## Bulk modulus and mean nearest-neighbour distance of crystals of space group Cm that contain sulfur

The bulk modulus and mean nearest-neighbour distance shown here for 7 crystals of space group Cm that contain sulfur are calculated values. The unnamed code was used, with PBE as the method.

```
crystal      bulk modulus (GPa)  mean nearest-neighbour distance (Å)
Cd3TeSeS                  42.93                               2.6526
Zn3CdSeS3                 61.04                               2.3929
Zn4Te2SeS                 51.21                               2.4792
ZnHg2Te2S                 41.19                               2.5544
Sn4Se5S3                  33.22                               2.6681
Ag4GeCS6                  18.67                               2.1338
Zn3PbTe2SeS               35.98                               2.5351
```

No clear relation between mean nearest-neighbour distance and bulk modulus is seen in this table. The mean nearest-neighbour distance of Sn4Se5S3, 2.6681 Å, is the largest value in the table. At the other end, 2.1338 Å is obtained for Ag4GeCS6. These results do not indicate which of the crystals can be made. Some of them have so far existed only on paper.